## The outward shift of the neighbours and density of states near the Fermi level of point defects in crystals that contain titanium

The following table gives calculated values for 20 point defects in crystals that contain titanium: the outward shift of the neighbours and density of states near the Fermi level, obtained with PBEsol in the unnamed code.

```
crystal      crystal structure                                                             defect  mean outward shift of neighbours (Å)  DOS within 0.4 eV of the Fermi level (states/eV per atom)
Ti4C3N                    R-3m                                        N vacancy, cell of 31 atoms                                 0.059                                                        0.2
TiTa4Al18W                Cmmm                         Ta vacancy (site 2 of 2), cell of 47 atoms                                −0.034                                                        0.2
Ti3CN2                    C2/m                         Ti vacancy (site 1 of 4), cell of 35 atoms                                 0.075                                                        0.3
TiNbC2                  P4/mmm                                Ti-on-Nb antisite, cell of 32 atoms                                −0.022                                                        0.3
TiNbSi4                   F222                                       Ti vacancy, cell of 35 atoms                                −0.044                                                        0.3
Ti3W3C5                     Cm                         Ti vacancy (site 1 of 2), cell of 32 atoms                                 0.003                                                        0.3
Zr2HfTiSi4                  Pm                  Ti-on-Zr antisite (site 2 of 2), cell of 32 atoms                                −0.049                                                        0.3
HfTi4N5                   R-3m                         Ti vacancy (site 1 of 2), cell of 39 atoms                                 0.070                                                        0.4
Ti3NbCN3                   R3m                                Ti-on-Nb antisite, cell of 32 atoms                                −0.037                                                        0.4
ZrHfTiN3                  Imm2                          N vacancy (site 3 of 3), cell of 29 atoms                                 0.067                                                        0.4
HfTiSi4                   F222                        Si vacancy (10-fold site), cell of 35 atoms                                −0.011                                                        0.4
HfTi3Si8                  C222  Ti-on-Si antisite (next to 2 Hf, 9 Si and 3 Ti), cell of 36 atoms                                 0.001                                                        0.4
TiVSi2Ge2                 F222                                Ge-on-Ti antisite, cell of 36 atoms                                 0.066                                                        0.4
Zr3TiPt4Si4                 Pm                  Si-on-Pt antisite (site 1 of 4), cell of 24 atoms                                −0.013                                                        0.4
Hf2Ti5IrSi8                 Pm                         Ti vacancy (site 3 of 5), cell of 31 atoms                                −0.118                                                        0.5
Ti5Ru4W                 P4/mmm                                 Ti-on-W antisite, cell of 40 atoms                                 0.011                                                        0.5
Ti5Ge3O               P6_3/mcm                                        O vacancy, cell of 35 atoms                                 0.039                                                        0.6
Ti3NbSi4                  Pmmm               Si vacancy (next to 4 Si and 8 Ti), cell of 31 atoms                                −0.029                                                        0.7
Ti3W3Sb2                   R32                                        W vacancy, cell of 31 atoms                                 0.009                                                        0.7
Ti6NO                    P-31c                                        O vacancy, cell of 63 atoms                                 0.017                                                        0.8
```

Comparing the outward shift of the neighbours with the density of states near the Fermi level, no clear pattern appears in these data. The 6 crystals that contain nitrogen have a mean outward shift of the neighbours of 0.042 Å. For the others, the mean is −0.014 Å. The outward shift of the neighbours ranges from −0.118 Å for the Ti vacancy in Hf2Ti5IrSi8 to 0.075 Å for the Ti vacancy in Ti3CN2.